Here are 11 helium interstitials, each with its defect formation energy and maximum gap near the Fermi level as calculated with r2SCAN in GPAW 26.7.0.

```
crystal,crystal structure,defect,defect formation energy (eV),max. gap near the Fermi level (eV)
B,R-3m,"He interstitial, cell of 49 atoms",1.582,1.56
Al2Se3,Cc,"He interstitial, cell of 31 atoms",0.605,2.53
SnPb4Te3Se2,R3m,"He interstitial, cell of 31 atoms",0.754,0.55
SiC,zinc blende,"He interstitial, cell of 55 atoms",3.109,1.91
GaAlSb2,P3m1,"He interstitial, cell of 37 atoms",0.419,0.54
Ge6TeSe5,Cm,"He interstitial, cell of 37 atoms",1.034,0.57
SiO2,P4_12_12,"He interstitial, cell of 25 atoms",0.274,6.60
Si3GeO8,Cmmm,"He interstitial, cell of 25 atoms",3.162,4.76
Si6Ge5C,Cm,"He interstitial, cell of 37 atoms",1.246,0.44
Si2C3,I-4m2,"He interstitial, cell of 51 atoms",3.403,1.85
TiO2,Pbcn,"He interstitial, cell of 25 atoms",1.832,2.98
```

In this set, the maximum gap near the Fermi level and the defect formation energy seem to vary independently of each other. Defect energies refer to neutral defects, with atoms exchanged with the pure elements.